**Results for longitudinal speed of sound and elastic constant C12 of crystals of space group R-3**

The table lists the longitudinal speed of sound and elastic constant C12 of 10 crystals of space group R-3, as calculated with MACE-MPA-0 in MACE 0.3.16.

```
crystal      longitudinal speed of sound (km/s)  C12 (GPa)
RbSn2Sb3O12                               3.538        9.3
PdPt3Sb8                                  3.848       58.2
PdPt3Se8                                  3.729       69.5
Na2NbBiO6                                 5.708       74.5
ScGaBi2O6                                 4.679       79.8
MgNi4S6                                   5.455       80.3
ScFeBi2O6                                 4.706      108.2
Ba2LaRuO6                                 5.051      112.4
La4Hf3O12                                 5.466      133.3
ZrCoO3                                    6.558      145.4
```

The lowest longitudinal speed of sound was calculated for RbSn2Sb3O12 and the highest for ZrCoO3, with values of 3.538 km/s and 6.558 km/s respectively. A tendency is seen for the elastic constant C12 to rise with the longitudinal speed of sound: a higher longitudinal speed of sound mostly goes with a higher elastic constant C12. An exception is found in Na2NbBiO6 and ScFeBi2O6: the longitudinal speed of sound of Na2NbBiO6 is higher (5.708 km/s against 4.706 km/s), yet its elastic constant C12 is lower (74.5 GPa against 108.2 GPa).